Runs in UPET 0.3.1 with PET-OMat-S gave the formation energy, density and volume per atom of the 13 crystals that contain silicon listed in the table. Mean atomic masses were taken from the formulas, not from the calculations.

```
crystal              mean atomic mass (u)  formation energy (eV/atom)  density (g/cm³)  volume per atom (Å³)
Co8Si3Ge (Pm)                       52.36                       −0.38              8.0                10.886
Zr2TiPtSi4 (Pm)                     67.22                       −0.68              6.9                16.289
Si6GeSn (Cm)                        44.98                        0.08              3.3                22.459
La2Fe3Ru3Si4 (P2/m)                 71.74                       −0.54              7.5                15.924
Si2Sn (P6/mmm)                      58.29                        0.41              4.7                20.588
TiNiSiGe (Pm)                       51.82                       −0.38              6.0                14.439
TiIrSi2 (Pmc2_1)                    74.06                       −0.51              8.6                14.366
Ti2NbMoSi8 (C222)                   42.44                       −0.54              5.0                14.149
ZrMoSiC (R3m)                       56.82                       −0.38              6.5                14.603
Ni2Ir2SiGe (P-6m2)                 100.42                       −0.30             13.0                12.780
VSiC2 (P-4m2)                       25.76                        0.13              3.8                11.162
Co3Mo3Si2Ge2 (Pm)                   66.61                       −0.19              7.8                14.136
VWSi4 (Cmmm)                        57.85                       −0.38              7.2                13.343
```

In most cases, a crystal with a higher mean atomic mass also showed a higher density. One case ran the other way: Zr2TiPtSi4, with the higher mean atomic mass (67.22 u against 52.36 u for Co8Si3Ge), had a density of 6.9 g/cm³, lower than the 8.0 g/cm³ of Co8Si3Ge. Zr2TiPtSi4 had heavier atoms than Co8Si3Ge and was still less dense. This followed entirely from the larger volume per atom, 16.289 Å³ compared with 10.886 Å³, since density is mean atomic mass over volume per atom. The density ranged from 3.3 g/cm³ for Si6GeSn up to 13.0 g/cm³ for Ni2Ir2SiGe.